This screening covers 7 crystals that contain tin. For each crystal, the Poisson's ratio, transverse speed of sound, mean nearest-neighbour distance and longitudinal speed of sound were computed at the PBEsol level using the unnamed code.

```
crystal            Poisson's ratio  transverse speed of sound (km/s)  mean nearest-neighbour distance (Å)  longitudinal speed of sound (km/s)
SnTe (R3m)                    0.23                               2.2                                 3.13                                 3.7
Zr2SnC (P6_3/mmc)             0.23                               3.5                                 2.49                                 5.9
Ti6AlSnC2 (Fm-3m)             0.28                               4.0                                 2.26                                 7.2
Ge3Sn (Fmm2)                  0.29                               2.3                                 2.52                                 4.2
Zn2GeSnO6 (R3)                0.37                               2.7                                 1.94                                 5.9
AgAuSn (I4/mmm)               0.38                               1.4                                 2.77                                 3.3
CuAuPdSn2 (P3m1)              0.43                               1.2                                 2.63                                 3.5
```

There is an inverse tendency between mean nearest-neighbour distance and longitudinal speed of sound. Crystals with a larger mean nearest-neighbour distance mostly show a lower longitudinal speed of sound. SnTe and AgAuSn run against this trend. SnTe has the larger mean nearest-neighbour distance (3.13 Å against 2.77 Å). Yet its longitudinal speed of sound is higher, at 3.7 km/s against 3.3 km/s. The mean nearest-neighbour distance of SnTe is the largest in this set, at 3.13 Å. At the other end, Zn2GeSnO6 has a mean nearest-neighbour distance of 1.94 Å. Compare Zr2SnC and Ge3Sn. Their mean nearest-neighbour distances are 2.49 Å and 2.52 Å, nearly equal. Their longitudinal speeds of sound are 5.9 km/s and 4.2 km/s, clearly different.